**Computed density, elastic constant C12 and elastic constant C13 across crystals of space group P-3m1**

So far, 15 crystals of space group P-3m1 have been calculated with PET-MAD-S 1.6 in UPET 0.3.1, and their density, elastic constant C12 and elastic constant C13 are listed in the table. The column of mean atomic masses follows from each formula and needs no calculation.

```
crystal     density (g/cm³)  mean atomic mass (u)  C12 (GPa)  C13 (GPa)
TaMoN2               12.152                 76.23      171.2        199
TiV2C3                5.504                 30.96      109.1        144
CuAuGe2               9.731                101.44       92.1         67
MgPb2F6               6.763                 61.41       74.4         50
Y2GaInSe6             4.804                 83.62       65.3         39
Mg3Pd2                5.092                 57.15       55.2         46
KAgF2                 4.613                 46.24       41.9         42
CaCd2As2              5.689                 82.95       34.7         28
BaCd2As2              6.142                102.40       26.4         29
Ba3SeS2               4.494                 92.51       23.2         30
Ge2SnTe2Se            6.136                 99.69       21.4         35
Rb4TaGaF12            4.461                 45.58       18.0         11
Rb4VGaF12             3.873                 38.36       17.9         10
Rb4NbGaF12            3.960                 40.69       17.7         10
CsTlI2                4.883                147.77       10.2         10
```

In general, the elastic constant C12 is higher where the elastic constant C13 is higher, with some exceptions. Against this trend, Ge2SnTe2Se has a higher elastic constant C13 than CaCd2As2 (35 GPa and 28 GPa), but its elastic constant C12 of 21.4 GPa is lower than the 34.7 GPa of CaCd2As2. The 3 crystals that contain rubidium have a mean elastic constant C13 of 10 GPa, and the others one of 60 GPa.